**Crystals of space group Amm2: minimum optical phonon frequency and density**

Below are 10 crystals of space group Amm2 with their minimum optical phonon frequency and density, all computed at the MACE-MPA-0 level using MACE 0.3.16.

| crystal | min. optical phonon at Γ (cm⁻¹) | density (g/cm³) |
|---|---|---|
| BaScSiGe | 96.92 | 4.3 |
| La2YAlO6 | 87.85 | 5.6 |
| Y2Fe5Ni5 | 87.52 | 7.2 |
| Sr2Zr2TeSe5 | -32.75 | 4.8 |
| CoAuB2 | -32.92 | 11.4 |
| ZrTiW2N2 | -36.18 | 11.1 |
| CoNiC2 | -81.49 | 7.5 |
| Sr2NbSbO6 | -88.07 | 5.2 |
| ZrSiGe2O6 | -156.48 | 4.5 |
| Zr2HfVO8 | -204.79 | 6.6 |

Of all entries, BaScSiGe has the highest minimum optical phonon frequency, at 96.92 cm⁻¹, and Zr2HfVO8 the lowest, at -204.79 cm⁻¹. For these crystals, knowing the minimum optical phonon frequency says little about the density. For the 4 crystals that contain zirconium, the mean minimum optical phonon frequency is -107.55 cm⁻¹, compared with 11.63 cm⁻¹ for all other entries.

Where the table lists a negative phonon frequency, read it as imaginary. The structure is then not stable in this form.